I ran PBEsol calculations in VASP for 9 crystals that contain tin, and the table gives the resulting mean nearest-neighbour distances. I took the mean atomic mass directly from the formula, as it did not come out of the calculations.

```
crystal,structure,mean atomic mass (u),mean nearest-neighbour distance (Å)
Ge3SnO8,P2,39,1.886
MgZn6SnO8,Cm,41,1.988
Na2SnPbO4,P-6m2,54,2.172
ZnSnAs2,Ama2,83,2.484
ZrFe2Sn2,I4/mmm,88,2.657
Lu4CoSn8,Pmm2,131,2.864
AgPdPt4Sn2,R3m,154,2.739
InAu2HgSn,P-6m2,166,2.794
GeSn2Pb7,Imm2,176,2.886
```

Crystals with a larger mean nearest-neighbour distance mostly had a higher mean atomic mass as well. This did not hold for Lu4CoSn8 compared with AgPdPt4Sn2. With a larger mean nearest-neighbour distance of 2.864 Å against 2.739 Å, Lu4CoSn8 still had a lower mean atomic mass, 131 u against 154 u. The mean nearest-neighbour distance ranged from 1.886 Å for Ge3SnO8 up to 2.886 Å for GeSn2Pb7.